For 9 crystals of space group I4/mmm, the table gives the Drude plasma energy and mean nearest-neighbour distance that r2SCAN calculations in the unnamed code yield.

\begin{tabular}{lrr}
\hline
crystal & Drude plasma energy (eV) & mean nearest-neighbour distance (Å) \\
\hline
LaNi2P2 & 4.0 & 2.45 \\
TiTa2C3 & 6.8 & 2.17 \\
HfCo2Si2 & 4.5 & 2.35 \\
Hf2Cu & 3.5 & 2.83 \\
Ta3Mo2 & 7.1 & 2.77 \\
NbGa3 & 2.1 & 2.68 \\
BaRh2P2 & 4.2 & 2.55 \\
CaCu2Si2 & 5.9 & 2.52 \\
ZrF2 & 3.5 & 2.32 \\
\hline
\end{tabular}

The Drude plasma energy ranges from 2.1 eV for NbGa3 to 7.1 eV for Ta3Mo2. We find no clear pattern between the Drude plasma energy and the mean nearest-neighbour distance in these crystals.